The calculations covered 12 crystals of space group P4mm that contain palladium. They were done in MACE 0.3.16 with MACE-MPA-0. The table records the bulk modulus and elastic constant C11 for each.

```
crystal	bulk modulus (GPa)	C11 (GPa)
ZnCo3Au3Pd	153.5	229.8
Fe2Pd3Pt3	206.3	288.6
ZnCo3Ni3Pd	190.0	321.4
SrZrPd4Si4	115.9	166.9
MnPdPt2	189.2	279.6
FeNi4Pd2Pt	198.8	269.7
TiFe2Pd	149.3	184.0
Fe7CoNi5Pd	164.9	282.1
Fe3PdPt	173.7	289.0
BaPd2SbP	49.1	108.7
SrZrAl4Pd4	92.0	119.1
CoPdRu2Si8	165.2	180.2
```

A higher bulk modulus generally went with a higher elastic constant C11. This was a tendency, not a strict rule. An exception appeared with FeNi4Pd2Pt. Its bulk modulus of 198.8 GPa exceeded the 173.7 GPa of Fe3PdPt. Its elastic constant C11 of 269.7 GPa was nonetheless lower than that of Fe3PdPt, which was 289.0 GPa. Of all the crystals, ZnCo3Ni3Pd reached the highest elastic constant C11: 321.4 GPa. BaPd2SbP had the lowest elastic constant C11: 108.7 GPa.